Calculations with LDA in SIESTA 5.4.2 gave mean nearest-neighbour distances for 13 crystals that contain gold, as tabulated below. Unlike the other columns, mean atomic mass follows from the formula alone.

| crystal | mean atomic mass (u) | mean nearest-neighbour distance (Å) |
|---|---|---|
| AuMo2SbO8 (P2) | 53 | 1.88 |
| NaAu2N (P4/mmm) | 108 | 2.14 |
| ScAuIN (R3m) | 96 | 2.45 |
| Li2AuPd (Heusler) | 79 | 2.54 |
| In2AuPd2 (P3m1) | 128 | 2.65 |
| ScAuGe (half-Heusler) | 105 | 2.66 |
| TiAu (P4/nmm) | 122 | 2.68 |
| AuPd3 (Cmmm) | 129 | 2.75 |
| In4NiAg6Au (Cm) | 114 | 2.79 |
| AuPdSn6Bi2 (P2) | 143 | 2.82 |
| CuAg4AuSn2 (Amm2) | 116 | 2.83 |
| SrAu5 (P6/mmm) | 179 | 2.86 |
| NaAu (Fd-3m) | 110 | 2.89 |

Mean nearest-neighbour distance is largest for NaAu (2.89 Å) and smallest for AuMo2SbO8 (1.88 Å). In most pairs of crystals, the one with the higher mean atomic mass also has the larger mean nearest-neighbour distance.

An exception: AuPd3 has a mean atomic mass of 129 u against 110 u for NaAu, so the higher value, but a mean nearest-neighbour distance of 2.75 Å against 2.89 Å, which is smaller. In2AuPd2 and In4NiAg6Au also break the tendency. In2AuPd2 has the higher mean atomic mass of the two, 128 u against 114 u, but its mean nearest-neighbour distance of 2.65 Å is smaller than the 2.79 Å of In4NiAg6Au.